### Log entry: band gaps of crystals of space group P2_1/c

I calculated the band gaps of 9 crystals of space group P2_1/c with mTASK in VASP 6.6.1, and the table below lists the results. I used structures relaxed beforehand with HSE06+D3. The mean atomic mass is not a result of the calculations. It follows from the formula.

| crystal | mean atomic mass (u) | band gap (eV) |
|---|---|---|
| P2S3 | 32 | 3.5 |
| HgH6C2 | 26 | 6.4 |
| TeH4CN2 | 21 | 4.7 |
| H3C4S3N | 15 | 1.2 |
| H2C4SN | 12 | 3.8 |
| ZnH6C2 | 11 | 7.0 |
| H4CSN2 | 10 | 6.1 |
| H4CN2O | 8 | 8.3 |
| MgH6C2 | 6 | 7.1 |

On the whole the band gap falls as the mean atomic mass rises, with some exceptions. Compare HgH6C2 and H2C4SN. The mean atomic mass of HgH6C2 is higher (26 u against 12 u), and still its band gap is larger (6.4 eV against 3.8 eV). The 4 crystals that contain sulfur have a mean band gap of 3.6 eV, the others one of 6.7 eV.